# Maximum zone-centre phonon frequency without LO shift and minimum optical phonon frequency of crystals of space group P3m1

Calculations with PBEsol, run in VASP, supplied the maximum zone-centre phonon frequency without LO shift and minimum optical phonon frequency of the 9 crystals of space group P3m1 collected in the table below.

```json
[
  {"crystal": "SrGaSiH", "max. phonon at Γ, no LO shift (cm⁻¹)": 1106.9, "min. optical phonon at Γ (cm⁻¹)": 130.81},
  {"crystal": "B3BiAs2", "max. phonon at Γ, no LO shift (cm⁻¹)": 688.7, "min. optical phonon at Γ (cm⁻¹)": 76.81},
  {"crystal": "TaNbC", "max. phonon at Γ, no LO shift (cm⁻¹)": 651.4, "min. optical phonon at Γ (cm⁻¹)": 149.86},
  {"crystal": "ZrHfCO", "max. phonon at Γ, no LO shift (cm⁻¹)": 642.1, "min. optical phonon at Γ (cm⁻¹)": 159.25},
  {"crystal": "Mg2Zn2Se3S", "max. phonon at Γ, no LO shift (cm⁻¹)": 338.5, "min. optical phonon at Γ (cm⁻¹)": 39.81},
  {"crystal": "GaAuAsP", "max. phonon at Γ, no LO shift (cm⁻¹)": 334.5, "min. optical phonon at Γ (cm⁻¹)": 48.04},
  {"crystal": "Ca2SbCl", "max. phonon at Γ, no LO shift (cm⁻¹)": 238.2, "min. optical phonon at Γ (cm⁻¹)": 75.23},
  {"crystal": "Zn2CdTe2Se", "max. phonon at Γ, no LO shift (cm⁻¹)": 215.4, "min. optical phonon at Γ (cm⁻¹)": 28.63},
  {"crystal": "Cd3HgTe2Se2", "max. phonon at Γ, no LO shift (cm⁻¹)": 186.7, "min. optical phonon at Γ (cm⁻¹)": 21.29}
]
```

There is a general trend linking the two properties. Crystals whose maximum zone-centre phonon frequency without LO shift is higher mostly have a minimum optical phonon frequency that is higher too. The comparison between SrGaSiH and ZrHfCO breaks the pattern. The maximum zone-centre phonon frequency without LO shift is 1106.9 cm⁻¹ for SrGaSiH and 642.1 cm⁻¹ for ZrHfCO, but the minimum optical phonon frequency of SrGaSiH, 130.81 cm⁻¹, is lower than the 159.25 cm⁻¹ found for ZrHfCO.